Using the unnamed code at the PBEsol level, we calculated the lattice parameter a and lattice parameter b of 10 crystals of space group Cmme that contain copper. The results are tabulated below. The mean atomic mass is derived from the formula alone and is included for reference.

| crystal | mean atomic mass (u) | a (Å) | b (Å) |
|---|---|---|---|
| InCuO | 64.8 | 5.92 | 8.451 |
| LiCuO | 28.8 | 5.49 | 5.988 |
| In4CuAg | 105.1 | 5.39 | 9.441 |
| ZrAl4Cu | 43.8 | 5.23 | 8.046 |
| Al4CuAu | 61.4 | 5.16 | 8.554 |
| Al4CuAg | 46.6 | 5.09 | 8.606 |
| Al2CuIr | 77.4 | 5.07 | 8.042 |
| Al2CuRu | 54.6 | 5.06 | 8.118 |
| Al2CoCu | 44.1 | 4.97 | 7.823 |
| TiAl4Cu | 36.6 | 4.83 | 8.298 |

The lattice parameter a ranges from 4.83 Å for TiAl4Cu to 5.92 Å for InCuO. No clear trend links the mean atomic mass to the lattice parameter a across this set. The mean lattice parameter a is 5.06 Å among the 7 crystals that contain aluminium and 5.60 Å among the rest.